### Films with (001) faces: calculated ionisation energy, minimum direct gap and electron affinity

The table below lists the ionisation energy, minimum direct gap and electron affinity of 12 films with (001) faces. All values were calculated with HSEsol in VASP 6.6.1. Before these calculations were made, the structures were relaxed with PBEsol.

```
crystal      crystal structure                    film  ionisation energy (eV)  minimum direct gap (eV)  electron affinity (eV)
SnTe(001)            rock salt                  12.6 Å                   4.197                      0.6                     3.6
RhAsTe(001)              P2_13                   6.2 Å                   5.222                      0.8                     4.5
SrInP(001)                   –  9 Å, In at the surface                   5.048                      1.1                     4.5
PbTe(001)            rock salt                   9.7 Å                   4.856                      1.2                     3.7
PbS(001)             rock salt                   5.9 Å                   4.861                      2.2                     2.6
SiGe(001)                 Pmma         5.5 Å, H-capped                   5.738                      2.7                     3.1
BaH2(001)                 Pnma                  15.5 Å                   4.322                      3.4                     0.9
HfTiO4(001)               P2/c                   7.6 Å                   7.107                      3.8                     3.3
TiO2(001)             P4_2/mnm                   5.9 Å                   7.916                      4.2                     3.7
TaInO4(001)               P2/c                   5.2 Å                   8.121                      4.4                     3.7
SnF2(001)           P2_12_12_1                  12.3 Å                   6.389                      5.1                     2.0
BeO(001)              P4_2/mnm                  12.1 Å                   8.303                      7.0                     1.3
```

There is a general tendency for the ionisation energy to be higher where the minimum direct gap is larger. Not every crystal fits this picture. For BaH2(001) the minimum direct gap is 3.4 eV, which is larger than the 0.8 eV of RhAsTe(001), but for RhAsTe(001) the ionisation energy is 5.222 eV, and that of BaH2(001), 4.322 eV, is lower. The ionisation energy ranges from 4.197 eV for SnTe(001) to 8.303 eV for BeO(001).